# Calculated maximum shift of a host atom, density of states near the Fermi level, outward shift of the neighbours and defect formation energy of point defects in crystals that contain gallium

Each row of the table is one of 8 point defects in crystals that contain gallium. The columns give maximum shift of a host atom, density of states near the Fermi level, outward shift of the neighbours and defect formation energy, calculated with PBEsol and the program VASP 6.6.1.

| crystal | crystal structure | defect | max. shift of a host atom (Å) | DOS within 0.4 eV of the Fermi level (states/eV per atom) | mean outward shift of neighbours (Å) | defect formation energy (eV) |
|---|---|---|---|---|---|---|
| Ga3BSbP3 | P3m1 | B vacancy, cell of 31 atoms | 1.629 | 0.167 | -0.203 | -2.6 |
| AlGaAsN | P3m1 | As vacancy (next to 3 Al and 1 Ga), cell of 31 atoms | 0.521 | 0.163 | -0.160 | 1.3 |
| GaMo2C | P6_3/mmc | Mo vacancy, cell of 31 atoms | 0.102 | 0.533 | -0.100 | 1.4 |
| AlGa4PN4 | R3m | N vacancy (site 2 of 4), cell of 29 atoms | 0.150 | 0.159 | -0.089 | 3.5 |
| AlGaRu2 | P4/mmm | Ru-on-Al antisite, cell of 32 atoms | 0.019 | 0.828 | -0.003 | 2.4 |
| Al2Ga2Sb3P | R3m | P-on-Ga antisite (next to 3 P and 1 Sb), cell of 32 atoms | 0.183 | 0.085 | -0.002 | 1.8 |
| Be2AlGaIr4 | R-3m | Be vacancy, cell of 31 atoms | 0.050 | 0.454 | -0.002 | 2.9 |
| Al7GaAs8 | C2/m | Al-on-As antisite (site 1 of 3), cell of 32 atoms | 0.331 | 0.270 | 0.081 | 1.4 |

- The highest defect formation energy in the table belongs to the N vacancy in AlGa4PN4, at 3.5 eV. The lowest belongs to the B vacancy in Ga3BSbP3, at -2.6 eV.
- Next we compare the maximum shift of a host atom with the defect formation energy. Crystals with a larger maximum shift of a host atom mostly have a lower defect formation energy.
- An example against the trend is the N vacancy in AlGa4PN4 compared with the Ru-on-Al antisite in AlGaRu2. With 0.150 Å against 0.019 Å, the N vacancy in AlGa4PN4 has the larger maximum shift of a host atom. Its defect formation energy, however, is higher: 3.5 eV against 2.4 eV.

All defects here carry no charge. The energies refer to exchange of atoms with the pure elements.